For each of 10 crystals that contain barium, the table gives the bulk modulus and birefringence as calculated with PBEsol in VASP.

```
crystal                    bulk modulus (GPa)  birefringence, extraordinary less ordinary index
BaZnC2O6 (R-3m)                          84.8                                           −0.2325
Ba3ZrTi2O9 (P-3m1)                      172.2                                           −0.0041
BaMgAg2P2O8 (P-3m1)                      99.6                                           −0.0021
Ba2TaGaO6 (Fm-3m)                       169.3                                            0.0000
BaLiF3 (cubic perovskite)                79.7                                            0.0000
BaNaF3 (cubic perovskite)                63.7                                            0.0000
Ba4Te3Se (Pm-3m)                         33.7                                            0.0000
Ba4SeS3 (Pm-3m)                          44.8                                            0.0000
BaSrCl4 (P4/mmm)                         35.6                                            0.0057
Ba2HfTiO6 (P4/mmm)                      175.3                                            0.0226
```

The data show no evident relation between the birefringence and the bulk modulus. The birefringence of Ba2HfTiO6 is the highest in the table, at 0.0226, and that of BaZnC2O6 the lowest, at -0.2325.